The following table summarises calculated band gap and transverse speed of sound for 12 crystals of three elements, obtained with GAM in VASP 6.6.1.

```
crystal            band gap (eV)  transverse speed of sound (km/s)
Al2CoNi (Heusler)           0.00                             4.032
SrIrAs (P6_3/mmc)           0.00                             1.894
Be3CuS4 (P-43m)             0.00                             3.096
IrGeP (Pmn2_1)              0.00                             3.297
SrRhAs (P6_3/mmc)           0.00                             1.977
NbAl3Ni2 (P4/mmm)           0.00                             3.950
SrB2C2 (I4/mcm)             0.54                             4.995
SrCa2Te3 (P-3m1)            1.76                             2.190
AgPN2 (I-42d)               2.15                             3.800
SrCa2Se3 (P-3m1)            2.26                             2.704
SrCa2S3 (P-3m1)             2.70                             3.524
Mg4Se3S (P-43m)             2.72                             2.602
```

The transverse speed of sound ranges from 1.894 km/s for SrIrAs to 4.995 km/s for SrB2C2. Within this set, the band gap of a crystal gives little indication of its transverse speed of sound. For SrCa2S3 3.524 km/s, SrCa2Se3 2.704 km/s, SrCa2Te3 2.190 km/s, each step down the group of the varying element lowers the transverse speed of sound.